The table below lists the ionisation energy, band gap and electron affinity of 10 films that contain germanium, all calculated with PBE+D3(BJ) in GPAW. Before these calculations, the structures had been relaxed with another method, PBEsol.

| crystal | crystal structure | film | ionisation energy (eV) | band gap (eV) | electron affinity (eV) |
|---|---|---|---|---|---|
| Ge3Sn(11-20) | R3m | 8.3 Å, H-capped | 4.3 | 0.843 | 3.5 |
| SiGe2Sn(11-20) | R3m | 8.2 Å, H-capped | 4.4 | 1.122 | 3.3 |
| SnGeSiC(11-20) | P3m1 | 7.4 Å | 4.5 | 0.308 | 4.2 |
| GeSn(11-20) | wurtzite | 8.6 Å, H-capped | 4.7 | 1.153 | 3.5 |
| MgGeAs2(010) | Pna2_1 | 4.2 Å | 5.4 | 1.318 | 4.0 |
| Si2GeN4(010) | P2_1/m | 7.4 Å | 5.8 | 1.094 | 4.7 |
| Ge2N2O(010) | Cmc2_1 | 11.6 Å | 6.6 | 1.937 | 4.7 |
| InAgGe2O6(11-20) | R-3 | 10.4 Å | 6.9 | 1.260 | 5.6 |
| GeSnO4(100) | P-42_1m | 9.2 Å | 7.7 | 1.537 | 6.2 |
| SiGeO4(010) | Cmmm | 6.1 Å | 7.9 | 2.551 | 5.4 |

SiGeO4(010) stands out with the largest band gap in the table (2.551 eV), while the smallest band gap belongs to SnGeSiC(11-20) (0.308 eV). As a rule, though not without exceptions, the crystals whose band gap is larger also have a higher ionisation energy.

GeSn(11-20) and Si2GeN4(010) are an example that does not fit. Although the band gap of GeSn(11-20) is larger (1.153 eV, versus 1.094 eV for Si2GeN4(010)), its ionisation energy is lower (4.7 eV, versus 5.8 eV). It helps to split the table in two. Of the crystals, 4 contain oxygen, and their mean band gap is 1.821 eV, whereas the other crystals have a mean of 0.973 eV.